**Shortest interatomic distance and volume per atom in a set of crystals that contain lead**

I used the unnamed code with PBE to calculate the shortest interatomic distance and volume per atom of 6 crystals that contain lead, and the table lists the results.

| crystal | structure | shortest distance (Å) | volume per atom (Å³) |
|---|---|---|---|
| CsPbI3 | cubic perovskite | 3.20 | 52.20 |
| PbS | rock salt | 3.00 | 27.12 |
| PbS | zinc blende | 2.88 | 36.72 |
| TlPbF3 | cubic perovskite | 2.43 | 22.88 |
| PbO2 | rutile | 2.21 | 14.82 |
| PbTiO3 | cubic perovskite | 1.98 | 12.48 |

Where one crystal has a larger shortest interatomic distance than another, its volume per atom is in most cases larger too. PbS (rock salt) does not fit this tendency: its shortest interatomic distance is larger than that of PbS (zinc blende) (3.00 Å against 2.88 Å), yet its volume per atom is smaller (27.12 Å³ against 36.72 Å³). At 52.20 Å³, the volume per atom of CsPbI3 is the largest in the set. The smallest volume per atom belongs to PbTiO3, with 12.48 Å³.